### Results for crystals that contain indium: minimum direct gap, density and effective electron mass

Calculated values of minimum direct gap, density and effective electron mass are given below for 10 crystals that contain indium. All calculations were performed with PBEsol in the unnamed plane-wave code.

```
crystal             minimum direct gap (eV)  density (g/cm³)  electron mass (mₑ)
Cs2RbInF6 (Fm-3m)                      5.65             4.59                0.50
Li2InBS4 (I-4)                         2.98             3.01                0.41
LaLuIn2O6 (R32)                        2.71             7.91                0.39
ScInO3 (Pmn2_1)                        2.45             6.27                0.33
InPbI3 (Cmcm)                          1.67             5.96                0.32
Al2GaInS5O (P1)                        1.47             3.67                0.20
Sc3Ga2InN6 (Cm)                        1.41             6.06                0.46
Al3In3Sb5As (Pmm2)                     0.36             5.02                0.04
GaInN2 (Pmn2_1)                        0.30             6.64                0.05
GaInAsP (Pmm2)                         0.26             5.03                0.03
```

The minimum direct gap is largest for Cs2RbInF6 and smallest for GaInAsP, with values of 5.65 eV and 0.26 eV respectively. In general, the minimum direct gap is larger where the effective electron mass is larger.

An exception is seen for Sc3Ga2InN6 and ScInO3: Sc3Ga2InN6 has the larger effective electron mass of the two (0.46 mₑ against 0.33 mₑ), yet its minimum direct gap is smaller (1.41 eV against 2.45 eV). Among the listed crystals, 4 contain gallium. Their mean minimum direct gap is 0.86 eV, compared with 2.64 eV for the rest.